Here we collect 7 films that contain platinum and list their work function and density of states near the Fermi level. All values were calculated with optB88-vdW, using Quantum ESPRESSO. Before these calculations, the structures had been relaxed with PBEsol, which is not the method used for the values here.

| crystal | film | work function (eV) | DOS within 0.2 eV of the Fermi level (states/eV per atom) |
|---|---|---|---|
| Pd2Pt4Mo3(001) | 12 Å, Pd at the surface | 5.3 | 0.93 |
| Pt2SiGe(001) | 7 Å, Ge at the surface | 5.0 | 0.36 |
| Ta3Pt2Si3Ge(001) | 13 Å, Pt at the surface | 5.1 | 0.54 |
| Pt2Mo(001) | 12 Å, Pt at the surface | 5.7 | 0.85 |
| Pt4Si2GePb(001) | 7 Å, Pb at the surface | 4.5 | 0.40 |
| Ag2Pt4Mo3(001) | 12 Å, Ag at the surface | 4.9 | 0.76 |
| Ni2Pt4Mo3(001) | 12 Å, Ni at the surface | 5.3 | 1.03 |

On the whole, work function and density of states near the Fermi level move in the same direction here. Crystals with a larger work function mostly show a higher density of states near the Fermi level. The tendency does not hold everywhere. Take Pt2Mo(001) and Ni2Pt4Mo3(001): Pt2Mo(001) has the larger work function, 5.7 eV against 5.3 eV, but its density of states near the Fermi level of 0.85 states/eV per atom is lower than the 1.03 states/eV per atom of Ni2Pt4Mo3(001). If we sort the table by density of states near the Fermi level, Ni2Pt4Mo3(001) comes out on top with 1.03 states/eV per atom and Pt2SiGe(001) at the bottom with 0.36 states/eV per atom.